Below you'll find 16 crystals of space group R3m with their volume per atom and density. These are calculated values. The method was SevenNet-0, run in SevenNet.

```
crystal     volume per atom (Å³)  density (g/cm³)
Hf2NiPtGe2                  18.2            11.53
TiMoCN                      10.0             7.04
LaErAsP                     25.7             6.66
YSc2Ga2N5                   11.4             5.66
Ge2SiN4                      9.6             5.65
AlAuAsCl                    24.8             5.60
Ga6BiPO14                   12.1             5.50
MnHgS2                      24.5             5.42
Cd3PbS4                     28.2             4.96
Ga2SbP                      24.9             4.87
SiGe3                       22.6             4.51
Al2Ga5As6P                  23.2             4.51
Si5Ge2Pb                    23.6             4.34
Li2V3MnO8                   10.9             3.81
SrCaNF                      17.7             3.77
HfSi3O8                     20.1             2.69
```

Density and volume per atom don't seem to be related here in any clear way. Take the mean atomic mass in u and divide it by the volume per atom in Å³. Multiply by 1.6605. That gives the density in g/cm³. Hf2NiPtGe2 comes out with the highest density, 11.53 g/cm³. At the other end is HfSi3O8, with 2.69 g/cm³. Ge2SiN4 has a density of 5.65 g/cm³ and AlAuAsCl one of 5.60 g/cm³, nearly the same. The volume per atom is 9.6 Å³ for Ge2SiN4 but 24.8 Å³ for AlAuAsCl.